### Crystals of two elements: volume per atom and density

This table collects calculated volume per atom and density for 20 crystals of two elements. The calculations were carried out in VASP with PBE. The mean atomic mass was not calculated but simply worked out from each formula.

```
crystal              volume per atom (Å³)  density (g/cm³)  mean atomic mass (u)
HfPt2 (Imma)                         18.1            17.44                189.55
LaTe4 (R3m)                          39.6             5.45                129.86
FePt (P4/mmm)                        14.0            14.88                125.46
CoW (rock salt)                      14.5            13.91                121.39
TlH (rock salt)                      19.1             8.95                102.69
Y4I (Im-3m)                          35.3             4.54                 96.50
SbAs2 (cubic Laves)                  22.3             6.75                 90.53
La2O3 (C2/m)                         17.0             6.38                 65.16
Ga3Cl2 (P-3m1)                       25.7             3.61                 56.01
Co4F (P6/mmm)                        14.7             5.75                 50.95
Ca3Ge (Cu3Au type)                   29.0             2.76                 48.22
CaTi (P4/mmm)                        25.6             2.86                 43.97
Ti3Al (R-3m)                         16.6             4.28                 42.65
K2Ti (I4/mmm)                        39.5             1.77                 42.02
Ti5C (P6mm)                          17.9             3.88                 41.89
Mg7Te (C2)                           23.5             2.63                 37.22
Ti3H (ReO3 type)                     15.7             3.83                 36.15
K3C (P6/mmm)                         51.3             1.05                 32.33
Mg2S (Immm)                          29.6             1.51                 26.89
AlN (P6_3mc)                         10.6             3.20                 20.49
```

On the whole, crystals with a higher mean atomic mass also have a higher density, although the pattern is not perfect. Ca3Ge goes against this. Its mean atomic mass is higher than that of Ti5C (48.22 u against 41.89 u), yet its density is lower (2.76 g/cm³ against 3.88 g/cm³). It may seem surprising that Ca3Ge is less dense than Ti5C when its atoms are heavier. The explanation is that they take up more room, 29.0 Å³ per atom compared with 17.9 Å³, and since density is mean atomic mass over volume per atom, this is enough to give Ca3Ge the lower density.